For 6 crystals of three elements, mean nearest-neighbour distance, isotopically pure lattice thermal conductivity at 300 K and bulk modulus were computed at the PET-OMAD-S level with UPET 0.3.1, as listed below. Mean atomic mass needs no calculation. The formula fixes it.

| crystal | mean atomic mass (u) | mean nearest-neighbour distance (Å) | lattice thermal conductivity at 300 K, single isotopes (W/(m K)) | bulk modulus (GPa) |
|---|---|---|---|---|
| Sr3SbN (Pm-3m) | 79.7 | 2.78 | 2.1 | 50.3 |
| Sr6SnO8 (Fm-3m) | 51.5 | 2.34 | 4.6 | 89.1 |
| ZnCd2S3 (Imm2) | 64.4 | 2.39 | 12.4 | 64.5 |
| Al2GaSb3 (I-4m2) | 81.5 | 2.66 | 32.5 | 47.5 |
| AlAgO2 (P6_3/mmc) | 41.7 | 1.96 | 39.6 | 165.0 |
| MgZnO2 (P3m1) | 30.4 | 1.97 | 41.1 | 128.5 |

AlAgO2 has the highest bulk modulus in the table, 165.0 GPa, and Al2GaSb3 the lowest, 47.5 GPa. A larger mean nearest-neighbour distance tends to go with a lower bulk modulus in this set. The trend breaks for Sr3SbN and Al2GaSb3. Although the mean nearest-neighbour distance of Sr3SbN is larger, at 2.78 Å against 2.66 Å, its bulk modulus of 50.3 GPa is higher than the 47.5 GPa of Al2GaSb3. 3 entries contain oxygen. Their bulk modulus averages 127.5 GPa, compared with 54.1 GPa for the others.